## Crystals with the zinc-blende structure: calculated elastic constant C44, band gap and density

For 6 crystals with the zinc-blende structure, the elastic constant C44, band gap and density were determined by calculation. The method was AM05 and the code was Quantum ESPRESSO.

```
crystal,C44 (GPa),band gap (eV),density (g/cm³)
BP,187.96,1.095,3.0
GaP,66.54,1.535,4.1
AlP,59.74,1.501,2.3
GaAs,55.17,0.401,5.3
InP,43.31,0.578,4.7
InAs,36.07,0.000,5.5
```

Values of the elastic constant C44 range from 36.07 GPa for InAs to 187.96 GPa for BP. On the whole, the data show an inverse tendency, with a lower density mostly found alongside a higher elastic constant C44.

One exception is BP relative to AlP. The elastic constant C44 is 187.96 GPa for BP and 59.74 GPa for AlP, but the density of BP, 3.0 g/cm³, is higher than the 2.3 g/cm³ of AlP. No steady trend in the elastic constant C44 is found for BP 187.96 GPa, AlP 59.74 GPa, GaP 66.54 GPa, InP 43.31 GPa, whose members differ by one element from the same group.